# Computed elastic constant C44, Poisson's ratio and formation energy for crystals of space group I4/mmm

For 8 crystals of space group I4/mmm, the elastic constant C44, Poisson's ratio and formation energy were calculated with PBEsol using VASP 6.6.1 and are given below.

| crystal | C44 (GPa) | Poisson's ratio | formation energy (eV/atom) |
|---|---|---|---|
| Mg2Sb | 7 | 0.3574 | -0.29 |
| NbGe2 | 158 | 0.1840 | -0.37 |
| Li2PtH4 | 8 | 0.3040 | -0.45 |
| LaOs2Si2 | 87 | 0.2675 | -0.71 |
| Ba2Sb | 13 | 0.2403 | -0.87 |
| CsAuO | 5 | 0.3325 | -0.87 |
| TiTa2N3 | 104 | 0.2924 | -1.39 |
| HfTi2CN2 | 178 | 0.2125 | -1.58 |

The Poisson's ratio ranges from 0.1840 for NbGe2 to 0.3574 for Mg2Sb. In general, the elastic constant C44 is lower where the Poisson's ratio is higher. TiTa2N3 and Ba2Sb run against this tendency. The Poisson's ratio is 0.2924 for TiTa2N3 and 0.2403 for Ba2Sb, but the elastic constant C44 of TiTa2N3, 104 GPa, is higher than that of Ba2Sb, 13 GPa.